### Density of states near the Fermi level and change in volume per atom of point defects in crystals that contain tin

For this table I ran the unnamed code with PBEsol on 16 point defects in crystals that contain tin and took their density of states near the Fermi level and change in volume per atom from the output.

```
crystal      crystal structure                      defect  DOS within 0.4 eV of the Fermi level (states/eV per atom)  change in volume (%)
AuSn                 NiAs type                      25% Ga                                                       0.39                  1.31
Si2Ge2SnC                   Cm   N-doped, cell of 36 atoms                                                       0.18                 −0.18
Sn4As3                    R-3m  Sb-doped, cell of 28 atoms                                                       0.35                  1.37
Si7Sn3                     R3m                    14.3% As                                                       0.15                  1.31
Si3Ge3Sn2C2                R3m  Al-doped, cell of 30 atoms                                                       0.18                 −2.42
Au5Sn                      R32  Rh-doped, cell of 24 atoms                                                       0.38                 −2.16
Ge9Sn                      R3m  Al-doped, cell of 40 atoms                                                       0.09                 −1.30
Ge5Sn2Pb3                  R3m                    12.5% Bi                                                       0.16                  1.11
CuAu5Sn6                 P-3m1                      20% Zn                                                       0.36                 −0.79
Ni3Cu3Sn2                   Pm                      25% Cd                                                       0.54                 −0.54
MnCo2Sn                Heusler                    12.5% Ga                                                       0.48                 −1.58
CdSnSb2                    R3m   S-doped, cell of 28 atoms                                                       0.30                 −1.44
Ge5Sn                     C2/m                      25% As                                                       0.14                 −0.90
Si7Ge2SnC6                  Pm   P-doped, cell of 32 atoms                                                       0.13                  0.05
CaRu4Sn6                 I-42m  Al-doped, cell of 33 atoms                                                       0.76                 −0.84
SiSn                       R3m  Bi-doped, cell of 30 atoms                                                       0.20                  2.61
```

There is no pattern I can make out linking density of states near the Fermi level to change in volume per atom for these crystals. Al-doped CaRu4Sn6 comes out on top in density of states near the Fermi level at 0.76 states/eV per atom, while Al-doped Ge9Sn sits at the bottom with 0.09 states/eV per atom. Split by whether they contain germanium, the crystals give mean densities of states near the Fermi level of 0.15 states/eV per atom (those 6) and 0.39 states/eV per atom (the rest).